### Computed electron affinity, ionisation energy and band gap of films that contain lead

Calculated values (LDA, GPAW 26.7.0) of the electron affinity, ionisation energy and band gap are listed for 16 films that contain lead. Before these calculations, the structures had been relaxed with r2SCAN.

| crystal | crystal structure | film | electron affinity (eV) | ionisation energy (eV) | band gap (eV) |
|---|---|---|---|---|---|
| Pb2TeSe(001) | C2/m | 14.5 Å | 3.7 | 4.2 | 0.6 |
| RbPb2AsBr2(11-20) | P-6m2 | 8.6 Å | 3.6 | 4.4 | 0.7 |
| SnPbTe2(110) | P4/mmm | 9.6 Å | 4.1 | 4.5 | 0.3 |
| PbSe(001) | rock salt | 6.2 Å | 3.4 | 4.7 | 1.2 |
| Pb3TeSe2(001) | Immm | 19.8 Å | 4.5 | 4.7 | 0.2 |
| Pb2SeS(110) | P4/mmm | 12.0 Å | 3.7 | 4.7 | 1.1 |
| Pb4Te2SeS(010) | C2/m | 8.8 Å | 3.7 | 4.8 | 1.0 |
| MgPbS2(010) | Pmmn | 17.1 Å | 3.5 | 4.8 | 1.3 |
| PbS(110) | rock salt | 8.3 Å | 3.6 | 4.8 | 1.2 |
| PbTe(110) | rock salt | 13.7 Å | 4.3 | 5.0 | 0.7 |
| CdPbTeS(11-20) | R3m | 8.4 Å | 4.0 | 5.1 | 1.1 |
| MgPbTeSe(11-20) | R3m | 4.3 Å | 3.6 | 5.4 | 1.8 |
| PbSO3(010) | P2_1/m | 10.6 Å | 3.4 | 6.4 | 2.9 |
| PbF2(001) | Pnma | 15.3 Å | 2.2 | 6.4 | 4.2 |
| PbO2(010) | Pbcn | 8.9 Å | 7.1 | 7.3 | 0.2 |
| PbCl2(010) | Pnma | 4.5 Å | 4.3 | 7.4 | 3.1 |

In most cases, the crystal with the larger band gap has the smaller electron affinity. Counterexample: PbCl2(010) and RbPb2AsBr2(11-20). Band gap: 3.1 eV and 0.7 eV. Electron affinity: 4.3 eV and 3.6 eV. So PbCl2(010) has the larger band gap and yet the larger electron affinity.